# Calculated Young's modulus, volume per atom and minimum optical phonon frequency of crystals of two elements

Table 1 gives calculated values of Young's modulus, volume per atom and minimum optical phonon frequency for 13 crystals of two elements. The calculations used MACE-MPA-0 and were run in MACE 0.3.16.

```
crystal,structure,Young's modulus (GPa),volume per atom (Å³),min. optical phonon at Γ (cm⁻¹)
Si7Ge5,Cm,112.11,21.51,78.44
TiMo3,R-3m,229.02,15.87,177.13
Ge7Pb,P3m1,75.46,25.48,36.13
RuGe2,Cmce,98.04,16.66,26.65
Ni3Cu5,Cm,161.00,11.55,116.08
NbMo7,Im-3m,287.52,16.02,151.81
FeCo6,R-3m,185.55,11.11,54.43
Th2Pd,I4/mcm,70.05,26.52,56.95
TiZn2,cubic Laves,159.18,15.09,88.47
Lu2O3,P-3m1,148.81,12.70,95.60
InPd5,P-62m,118.36,16.22,74.94
Nb15Ga,Pm-3m,53.77,17.98,97.96
Re3Mo,Pmm2,128.98,15.37,67.80
```

Crystals with a higher Young's modulus tend to have a smaller volume per atom. A counterexample is found in NbMo7 and Lu2O3. With 287.52 GPa against 148.81 GPa, NbMo7 has the higher Young's modulus. With 16.02 Å³ against 12.70 Å³, its volume per atom is still larger than that of Lu2O3. Averaged over the 3 crystals that contain germanium, the volume per atom is 21.22 Å³. For the rest of the table the mean is 15.84 Å³.